Using GPAW, the volume per atom, formation energy and minimum direct gap of 9 crystals that contain nitrogen were calculated with PW91. The results are set out in the table below. The column for mean atomic mass is included for comparison. It is fixed by the formula rather than obtained from the calculations.

\begin{tabular}{lrrrrr}
\hline
crystal & structure & mean atomic mass (u) & volume per atom (Å³) & formation energy (eV/atom) & minimum direct gap (eV) \\
\hline
Al3As2N & I-4m2 & 41 & 18.2 & -0.5200 & 0.211 \\
BN & wurtzite & 12 & 5.9 & -1.1978 & 8.287 \\
YScAlN3 & P3m1 & 34 & 11.5 & -1.5023 & 1.563 \\
ScGaN2 & R-3m & 36 & 10.6 & -0.9643 & 2.680 \\
ScInN2 & R-3m & 47 & 12.2 & -0.7931 & 2.396 \\
ScAlN2 & R-3m & 25 & 9.9 & -1.5288 & 2.606 \\
MgSnN2 & I-42d & 43 & 14.2 & -0.3590 & 1.015 \\
ScAlInN3 & P3m1 & 38 & 11.0 & -0.8544 & 2.255 \\
GaInN2 & P3m1 & 53 & 14.0 & -0.1116 & 0.208 \\
\hline
\end{tabular}

Of all the crystals listed, Al3As2N has the largest volume per atom (18.2 Å³) and BN the smallest (5.9 Å³). On the whole, the minimum direct gap is smaller where the volume per atom is larger, though the tendency is not without exceptions. The tendency has exceptions. One is Al3As2N, which has a larger volume per atom than GaInN2 (18.2 Å³ against 14.0 Å³) but a minimum direct gap of 0.211 eV, larger than the 0.208 eV of GaInN2. Along ScAlN2 9.9 Å³, ScGaN2 10.6 Å³, ScInN2 12.2 Å³, where one element moves down its group while the rest stay the same, the volume per atom increases step by step.

The volumes from PW91 are usually a little larger than measured, so the densities derived from them are a little too low.